Calculations with PBE in VASP gave the change in volume per atom, distance to the site's neighbours and maximum gap near the Fermi level listed here for 14 point defects in crystals that contain zinc.

| crystal | crystal structure | defect | change in volume (%) | mean distance to neighbours (Å) | max. gap near the Fermi level (eV) |
|---|---|---|---|---|---|
| Zn3TeSeS | P3m1 | Br-doped, cell of 36 atoms | 2.38 | 2.76 | 0.33 |
| Zn2CdSe3 | P3m1 | 12.5% Al | 1.91 | 2.49 | 0.55 |
| ZnCdTeSe | Pmm2 | Cl-doped, cell of 32 atoms | 2.14 | 2.98 | 0.59 |
| MgZnSe2 | P6_3mc | 25% Cu | -1.32 | 2.46 | 0.68 |
| MgZn2CdS4 | R3m | 25% P | 0.77 | 2.48 | 0.72 |
| ZnSe | zinc blende | Au-doped, cell of 32 atoms | 0.68 | 2.58 | 0.79 |
| ZnS | P6_3mc | 16.7% Br | 7.44 | 2.78 | 0.85 |
| Li2ZnSnSe4 | I-4 | Bi-doped, cell of 32 atoms | 4.15 | 2.84 | 0.99 |
| Mg3Zn2O5 | C2/m | Cu-doped, cell of 30 atoms | -0.15 | 2.16 | 1.39 |
| Zn2SeS | P-4m2 | Cd-doped, cell of 32 atoms | 1.65 | 2.54 | 1.40 |
| MgZnTe2 | P-4m2 | P-doped, cell of 32 atoms | -2.18 | 2.42 | 1.48 |
| ZnGa2S4 | I-4 | Cd-doped, cell of 35 atoms | 0.43 | 2.52 | 2.17 |
| ZnSiO3 | R32 | Ga-doped, cell of 40 atoms | 1.69 | 2.01 | 2.82 |
| Zn2Al3GaO8 | R-3m | Mg-doped, cell of 28 atoms | -0.08 | 1.97 | 3.57 |

Crystals with a larger change in volume per atom mostly have a larger distance to the site's neighbours as well. Ga-doped ZnSiO3 and Cd-doped ZnGa2S4 go against this tendency. The change in volume per atom of Ga-doped ZnSiO3 is larger (1.69 % against 0.43 %), yet its distance to the site's neighbours is smaller: 2.01 Å against 2.52 Å. Another case runs against the trend: Zn2CdSe3 with 12.5% Al has a larger change in volume per atom than Au-doped ZnSe (1.91 % and 0.68 %), but the distance to the site's neighbours of Zn2CdSe3 with 12.5% Al is smaller, with 2.49 Å against 2.58 Å. Averaged over the 3 crystals that contain oxygen, the distance to the site's neighbours is 2.05 Å. For the rest it is 2.62 Å. Cl-doped ZnCdTeSe has the largest distance to the site's neighbours, 2.98 Å, while Mg-doped Zn2Al3GaO8 has the smallest, 1.97 Å.